### Crystals with the wurtzite structure that contain sulfur, calculated lattice parameter c, volume per atom and bulk modulus

We calculated lattice parameter c, volume per atom and bulk modulus for 7 crystals with the wurtzite structure that contain sulfur with PBEsol, using VASP 6.6.1. The table gives the results.

| crystal | c (Å) | volume per atom (Å³) | bulk modulus (GPa) |
|---|---|---|---|
| BeS | 5.6278 | 14.198 | 97 |
| CuS | 6.1901 | 16.814 | 94 |
| ZnS | 6.2118 | 19.247 | 79 |
| AuS | 6.7646 | 21.278 | 85 |
| MgS | 6.4181 | 22.521 | 58 |
| CdS | 6.7211 | 24.816 | 62 |
| HgS | 6.7944 | 25.539 | 60 |

The bulk modulus is highest for BeS, at 97 GPa, and lowest for MgS, at 58 GPa. A larger volume per atom generally goes with a lower bulk modulus in this set. An exception: the volume per atom of AuS is larger than that of ZnS (21.278 Å³ against 19.247 Å³), whereas its bulk modulus is higher (85 GPa against 79 GPa).